### The lattice parameter a and elastic constant C11 of crystals with the fluorite structure

What follows is a table of lattice parameter a and elastic constant C11 for 9 crystals with the fluorite structure, all of it calculated with PBEsol in CP2K 2026.2.

\begin{tabular}{lrr}
\hline
crystal & a (Å) & C11 (GPa) \\
\hline
TiO2 & 4.79 & 635.89 \\
NiSi2 & 5.39 & 202.07 \\
CdF2 & 5.41 & 179.64 \\
CeO2 & 5.42 & 355.76 \\
CaF2 & 5.44 & 162.93 \\
CaCl2 & 6.67 & 92.56 \\
GaSn2 & 6.90 & 54.99 \\
SrCl2 & 6.96 & 71.35 \\
PbCl2 & 7.00 & 70.13 \\
\hline
\end{tabular}

I see a general tendency for the lattice parameter a to be smaller when the elastic constant C11 is higher. It is a tendency, not a law. The rule does not hold for CeO2 compared with NiSi2. Its elastic constant C11 is higher (355.76 GPa versus 202.07 GPa), but its lattice parameter a is larger (5.42 Å versus 5.39 Å). The elastic constants C11 range from 54.99 GPa for GaSn2 up to 635.89 GPa for TiO2. On average, the elastic constant C11 is 78.01 GPa for the 3 crystals that contain chlorine and 265.21 GPa for the rest.